This table collects calculated ionisation energy, electron affinity and minimum direct gap for 8 films with (100) faces, obtained with HSE06@PBE as implemented in GPAW. Before these calculations, all structures had been relaxed with PBEsol.

```
crystal          crystal structure    film  ionisation energy (eV)  electron affinity (eV)  minimum direct gap (eV)
NaN3(100)                     C2/m  17.7 Å                   6.276                   0.907                     5.37
HfO2(100)                 P4_2/nmc  14.2 Å                   6.879                   1.309                     5.59
Ta2O5(100)                    Pmmn   9.6 Å                   7.308                   3.112                     4.37
NaMgAs(100)                 P4/nmm  10.9 Å                   4.619                   3.219                     1.47
AlIn2P3(100)                  Imm2   8.1 Å                   5.844                   3.740                     2.32
Cd3Te2Se(100)                I-4m2   9.0 Å                   5.763                   3.756                     2.01
Na2CdSnTe4(100)              I-42m   8.2 Å                   5.974                   4.232                     1.75
ZnSiO3(100)                   C2/m  11.8 Å                   7.785                   4.472                     3.31
```

Crystals with a larger minimum direct gap mostly have a higher ionisation energy as well. This does not hold for NaN3(100) and ZnSiO3(100). The minimum direct gap of NaN3(100) is larger (5.37 eV against 3.31 eV), while its ionisation energy is lower (6.276 eV against 7.785 eV). At 7.785 eV, the ionisation energy of ZnSiO3(100) is the highest in the table, while NaMgAs(100) has the lowest, 4.619 eV.